**Point defects in crystals that contain antimony: distance to the site's neighbours and substitution energy**

For 10 point defects in crystals that contain antimony the table gives distance to the site's neighbours and substitution energy. The numbers were calculated with PET-OMat-S, run in UPET 0.3.1.

```
crystal	crystal structure	defect	mean distance to neighbours (Å)	substitution energy (eV)
Ga8SbAs7	R3m	In-doped, cell of 48 atoms	2.643	0.27
Al3InSb3As	R3m	Zn-doped, cell of 32 atoms	2.629	0.00
SnBiSbTe4	–	In-doped, sheet, cell of 28 atoms	3.153	0.01
GeSnSb2Te5	Cm	As-doped, cell of 36 atoms	2.906	0.87
Sb4Te3Se3	–	S-doped, sheet, cell of 20 atoms	2.699	-0.05
Ga7Sb3As3P	P1	Be-doped, cell of 28 atoms	2.368	0.38
NaZnSb	P4/nmm	Ga-doped, cell of 24 atoms	2.815	0.16
Ti4AlSbC2	P-6m2	Ge-doped, cell of 32 atoms	3.013	-0.51
CsRbSb2O6	Fm-3m	Tl-doped, cell of 40 atoms	2.838	1.64
Ga2AgSbS5	–	Sn-doped, sheet, cell of 36 atoms	2.823	-0.53
```

The distance to the site's neighbours spans from Be-doped Ga7Sb3As3P, at 2.368 Å, to In-doped SnBiSbTe4, at 3.153 Å. There is no clear pattern between distance to the site's neighbours and substitution energy across these crystals. The distance to the site's neighbours barely separates Ga-doped NaZnSb (2.815 Å) from Tl-doped CsRbSb2O6 (2.838 Å). The substitution energy does: 0.16 eV against 1.64 eV. Split the table: the 3 crystals that contain arsenic average 2.547 Å in distance to the site's neighbours, the remaining ones 2.892 Å. The defect energies are for neutral defects, with atoms exchanged with the pure elements.